For 9 films with (100) faces, the minimum direct gap, mean nearest-neighbour distance, electron affinity and surface energy were obtained from AM05 calculations carried out with SIESTA 5.4.2, and the results are collected in the following table.

```
crystal	crystal structure	film	minimum direct gap (eV)	mean nearest-neighbour distance (Å)	electron affinity (eV)	surface energy (J/m²)
Cs5Sr2Sb3(100)	I4/mmm	11.7 Å	0.642	3.5828	0.88	0.29
BaIF(100)	P4/nmm	9.2 Å	4.328	2.8900	0.66	0.34
GaIn4As4P(100)	I-4m2	8.4 Å	1.007	2.5663	3.80	0.54
Cd2SeS(100)	Pmn2_1	4.3 Å	2.293	2.4979	3.48	0.31
Zn5TeSe2S2(100)	I-4m2	4.0 Å	2.279	2.3572	2.84	0.35
SrZnNF(100)	P4/nmm	3.7 Å	1.163	2.2044	1.82	0.85
ZrHfO4(100)	P2_1	10.1 Å	3.419	2.0519	3.49	1.81
TiSnO4(100)	I-4m2	5.8 Å	2.250	1.9300	4.23	0.65
NbCuO3(100)	C2/m	10.2 Å	1.499	1.8632	4.16	0.42
```

Among the crystals in the table, TiSnO4(100) has the largest electron affinity, at 4.23 eV, while BaIF(100) has the smallest, at 0.66 eV. A larger electron affinity is usually accompanied by a smaller mean nearest-neighbour distance in this table. An exception is GaIn4As4P(100) compared with SrZnNF(100). Its electron affinity is larger: 3.80 eV versus 1.82 eV. Its mean nearest-neighbour distance is larger: 2.5663 Å versus 2.2044 Å. The 3 crystals that contain oxygen have a mean electron affinity of 3.96 eV, compared with 2.25 eV for the others.